Below are the maximum shift of a host atom and outward shift of the neighbours of 9 point defects in crystals that contain zirconium, each calculated with MACE-MPA-0 using MACE 0.3.16.

\begin{tabular}{lrrrr}
\hline
crystal & crystal structure & defect & max. shift of a host atom (Å) & mean outward shift of neighbours (Å) \\
\hline
ZrNbO4 & P-4m2 & O vacancy (next to 2 Nb), cell of 23 atoms & 0.4 & -0.360 \\
Zr2HfTiO8 & Cmm2 & O vacancy (site 2 of 4), cell of 23 atoms & 0.3 & 0.173 \\
ZrHfSO3 & Pmm2 & Hf-on-Zr antisite, cell of 24 atoms & 0.0 & -0.031 \\
Zr4N3 & R3m & N vacancy (site 3 of 3), cell of 27 atoms & 0.1 & 0.030 \\
ZrWBi2O8 & C2 & O vacancy (site 1 of 4), cell of 23 atoms & 0.2 & 0.239 \\
Zr4CN3 & Pmmm & N vacancy (site 1 of 2), cell of 31 atoms & 0.1 & 0.056 \\
ZrPI & – & Zr vacancy, sheet, cell of 35 atoms & 2.2 & -0.730 \\
Zr3HfO8 & Amm2 & Zr vacancy (site 2 of 2), cell of 23 atoms & 0.4 & 0.359 \\
Ba4Zr3SnO12 & P4/mmm & Zr vacancy (site 1 of 2), cell of 39 atoms & 0.1 & 0.074 \\
\hline
\end{tabular}

For maximum shift of a host atom, the range runs from 0.0 Å for the Hf-on-Zr antisite in ZrHfSO3 up to 2.2 Å for the Zr vacancy in ZrPI. Sorting by outward shift of the neighbours does not bring the maximum shift of a host atom into any recognisable order.